Using the unnamed code at the r2SCAN level, we obtain the density of states near the Fermi level, change in volume per atom, distance to the site's neighbours and substitution energy for 11 point defects in crystals that contain aluminium. The table below summarizes them.

```
crystal      crystal structure                      defect  DOS within 0.4 eV of the Fermi level (states/eV per atom)  change in volume (%)  mean distance to neighbours (Å)  substitution energy (eV)
Nb4Al3                  P6/mmm  Sn-doped, cell of 28 atoms                                                       0.77                  1.21                           2.8765                       1.1
TiAl                      C2/m  Mg-doped, cell of 36 atoms                                                       0.59                  0.65                           2.8797                       1.0
Sr2AlGa3Au4               C222  In-doped, cell of 30 atoms                                                       0.40                  1.49                           2.7826                       0.9
Al                         fcc  Fe-doped, cell of 36 atoms                                                       0.38                 -1.22                           2.7492                      -0.1
AlCo2Si2                 P-3m1  Ir-doped, cell of 45 atoms                                                       0.31                  1.35                           2.5341                      -0.1
Ti3AlC2               P6_3/mmc   V-doped, cell of 48 atoms                                                       0.30                 -0.68                           1.9985                       0.4
TaAl5Rh4                P4/mmm  Co-doped, cell of 40 atoms                                                       0.29                 -0.16                           2.5865                       2.2
AlMoB                     Cmcm   N-doped, cell of 30 atoms                                                       0.24                  1.39                           1.9569                       3.2
AlCu                      C2/m  Co-doped, cell of 30 atoms                                                       0.21                 -0.66                           2.5363                      -0.5
AlAs                 NiAs type  Ge-doped, cell of 72 atoms                                                       0.21                  0.13                           2.6377                       1.3
AlGa2PN2                  P3m1   C-doped, cell of 36 atoms                                                       0.06                 -0.58                           1.9809                       0.9
```

Among these crystals, Mg-doped TiAl has the largest distance to the site's neighbours, 2.8797 Å, and N-doped AlMoB the smallest, 1.9569 Å. A larger distance to the site's neighbours tends to go with a higher density of states near the Fermi level in this table. Ge-doped AlAs and V-doped Ti3AlC2 depart from the trend. With a distance to the site's neighbours of 2.6377 Å, Ge-doped AlAs exceeds V-doped Ti3AlC2 (1.9985 Å), yet the density of states near the Fermi level of Ge-doped AlAs, 0.21 states/eV per atom, is lower than that of V-doped Ti3AlC2, 0.30 states/eV per atom.